## Substitution energy and maximum gap near the Fermi level in antimony-doped crystals

This table covers 10 antimony-doped crystals. It shows substitution energy and maximum gap near the Fermi level. Each value is an LDA result from CP2K 2026.2.

| crystal | crystal structure | defect | substitution energy (eV) | max. gap near the Fermi level (eV) |
|---|---|---|---|---|
| Si7Ge | P3m1 | Sb-doped, cell of 32 atoms | 0.974 | 0.226 |
| Si3Ge4Sn | Amm2 | Sb-doped, −2% biaxial strain in the (001) plane, cell of 32 atoms | 0.536 | 0.277 |
| MoSeS | Pm | Sb-doped, cell of 24 atoms | 1.965 | 0.360 |
| Si2GeSn3N8 | Pm | Sb-doped, cell of 28 atoms | 5.590 | 0.993 |
| GaS | R-3m | Sb-doped, cell of 52 atoms | 2.526 | 1.046 |
| PbO | P6_3mc | Sb-doped, cell of 32 atoms | 0.812 | 1.076 |
| SiGeO4 | Cmmm | Sb-doped, cell of 24 atoms | 7.484 | 1.597 |
| Si3Ge3N8 | C2 | Sb-doped, cell of 28 atoms | 4.532 | 1.772 |
| Si2GeO6 | C2 | Sb-doped, cell of 36 atoms | 3.688 | 2.697 |
| Zr2SiGeO8 | P-4m2 | Sb-doped, cell of 24 atoms | 8.296 | 3.122 |

Of all the crystals here, Sb-doped Zr2SiGeO8 has the highest substitution energy. Its value is 8.296 eV. The lowest substitution energy is that of Sb-doped Si3Ge4Sn, 0.536 eV. Crystals with a higher substitution energy mostly have a larger maximum gap near the Fermi level as well. The trend is not strict.

Not every crystal fits. Sb-doped MoSeS has a higher substitution energy than Sb-doped PbO (1.965 eV against 0.812 eV), but a smaller maximum gap near the Fermi level (0.360 eV against 1.076 eV). This is not the only exception. Sb-doped Si2GeSn3N8 has a higher substitution energy than Sb-doped Si2GeO6, at 5.590 eV against 3.688 eV. But the maximum gap near the Fermi level of Sb-doped Si2GeSn3N8 is smaller than that of Sb-doped Si2GeO6: 0.993 eV compared with 2.697 eV. Group the crystals by whether they contain germanium. There are 7 that do, with a mean substitution energy of 4.443 eV. The others have a mean of 1.768 eV.

For these defects, the charge is zero. Their energies are given for exchange of atoms with the pure elements.